Calculated ionisation energy, band gap and electron affinity of films with (010) faces

The 15 films with (010) faces in the following table are characterised by their ionisation energy, band gap and electron affinity, each value being the result of a calculation with PW91 in GPAW. All structures had first been relaxed with PBE, and the present calculations were carried out on these relaxed structures.

```
crystal             crystal structure                     film  ionisation energy (eV)  band gap (eV)  electron affinity (eV)
MgBe3O4(010)                       Cm                    7.1 Å                    5.84           3.86                   1.982
Mg2TeS(010)                        Cm                    4.3 Å                    6.16           3.16                   3.003
MgZnCd2Te4(010)                    Cm                    4.6 Å                    5.55           2.39                   3.161
K6Au6Ge3Se8S4(010)                  –   10 Å, S at the surface                    5.07           1.50                   3.577
MgHf2O5(010)                     Cmcm                   10.4 Å                    7.27           3.61                   3.654
Sb4Te3S3(010)                    C2/m                    8.2 Å                    4.93           1.25                   3.673
GeSn2Te2Se(010)                P2_1/m                    8.7 Å                    4.49           0.65                   3.839
AlGa2Sb2As(010)                     –   9 Å, As at the surface                    4.72           0.77                   3.953
Al2GaSbAs2(010)                     –  12 Å, Sb at the surface                    4.63           0.60                   4.031
ZnCd3Te2Se2(010)                   Cm                    8.9 Å                    5.52           1.44                   4.075
Al2Ga4Sb4AsP(010)                   –    9 Å, P at the surface                    4.75           0.66                   4.087
GaInAsP(010)                   Pmc2_1                   14.3 Å                    4.88           0.71                   4.168
ZnCd2SeS2(010)                   Imm2                    6.2 Å                    5.73           1.55                   4.179
Si3Ge4SnPbC(010)                   Cm                    3.9 Å                    4.82           0.59                   4.226
Al2GaAs2P(010)                      –   12 Å, P at the surface                    5.31           1.08                   4.229
```

Among these crystals the band gap is largest for MgBe3O4(010), at 3.86 eV, and smallest for Si3Ge4SnPbC(010), at 0.59 eV. Comparing the ionisation energy with the band gap, one finds that the two mostly rise together, a higher ionisation energy going with a larger band gap in most of the table. Compare Si3Ge4SnPbC(010) and GeSn2Te2Se(010). Although the ionisation energy of Si3Ge4SnPbC(010) is higher (4.82 eV against 4.49 eV), its band gap (0.59 eV) is smaller than the 0.65 eV of GeSn2Te2Se(010). MgBe3O4(010) and ZnCd2SeS2(010) have nearly the same ionisation energy, 5.84 eV and 5.73 eV, but their band gaps differ clearly, at 3.86 eV and 1.55 eV. The 4 crystals that contain magnesium have a mean band gap of 3.25 eV, whereas the others average 0.98 eV.